Computed maximum zone-centre phonon frequency without LO shift, electronic permittivity and minimum direct gap for crystals of space group P6_3/mmc

Using r2SCAN in the unnamed plane-wave code, we computed the maximum zone-centre phonon frequency without LO shift, electronic permittivity and minimum direct gap of 11 crystals of space group P6_3/mmc. The table summarizes what came out.

```
crystal  max. phonon at Γ, no LO shift (cm⁻¹)  electronic relative permittivity  minimum direct gap (eV)
ScTlS2                                 367.48                              7.90                      2.0
AlAgS2                                 493.96                              6.35                      2.3
AgBiO2                                 598.89                              5.99                      2.0
GaAgO2                                 699.31                              5.58                      2.3
LaCuO2                                 709.50                              4.57                      2.8
AlN                                    703.70                              4.30                      4.0
ScInO3                                 651.58                              4.25                      3.0
YAlO3                                  873.75                              3.55                      4.7
LiScO2                                 932.77                              3.45                      4.3
LiLaO2                                 866.00                              3.32                      3.8
MgO                                    554.32                              2.82                      4.1
```

The highest maximum zone-centre phonon frequency without LO shift in the table belongs to LiScO2, and the lowest maximum zone-centre phonon frequency without LO shift belongs to ScTlS2. Sorting by maximum zone-centre phonon frequency without LO shift and by minimum direct gap gives broadly similar orders, since crystals with a higher maximum zone-centre phonon frequency without LO shift tend to have a larger minimum direct gap. When LaCuO2 and MgO are compared, the tendency is reversed: LaCuO2 has the higher maximum zone-centre phonon frequency without LO shift, 709.50 cm⁻¹ against 554.32 cm⁻¹, yet its minimum direct gap is smaller, 2.8 eV against 4.1 eV. The 8 crystals that contain oxygen have a mean maximum zone-centre phonon frequency without LO shift of 735.76 cm⁻¹. The others average 521.71 cm⁻¹. LaCuO2 and AlN are close in maximum zone-centre phonon frequency without LO shift, at 709.50 cm⁻¹ and 703.70 cm⁻¹, while their minimum direct gap differs noticeably: 2.8 eV for LaCuO2, 4.0 eV for AlN.